# A comparison of Young's modulus and Debye temperature across crystals that contain lead

Calculations with PET-OMAD-S in UPET provide the Young's modulus and Debye temperature of 17 crystals that contain lead, which are set out in the table below.

```
crystal        structure  Young's modulus (GPa)  elastic Debye temperature (K)
Pb4TeSe2S           P3m1                   27.1                          124.3
CaPbF4            P4/mmm                   78.0                          300.6
SnPb              P4/mmm                   25.9                          108.6
Nb2PbO6            P-31m                  101.8                          339.5
PbS            rock salt                   65.4                          203.5
Pd4Ge2SnPb            Cc                  101.5                          242.7
SrPb3         Cu3Au type                   42.1                          137.2
Pd3Pb         Cu3Au type                  136.4                          257.3
PbO            rock salt                  102.3                          246.8
Ge2SnPb2C          I-4m2                   55.4                          189.9
LiPb           CsCl type                   34.6                          150.8
MgPbSeS              R3m                   79.1                          260.7
SrYPb6             Fm-3m                   45.6                          140.9
Pb5SeS4           I4/mmm                   63.5                          197.3
Si6GeSn2PbC6          Pm                  120.7                          401.3
Mg4SiPb           P4/mmm                   74.8                          321.9
Sn3Pb3Te5S          Pmmm                   55.4                          180.9
```

There is a general tendency for the Debye temperature to increase along with the Young's modulus: a higher Young's modulus usually goes together with a higher Debye temperature. An exception can be seen in PbO compared with Mg4SiPb, since PbO has a higher Young's modulus (102.3 GPa as opposed to 74.8 GPa) but a lower Debye temperature (246.8 K as opposed to 321.9 K).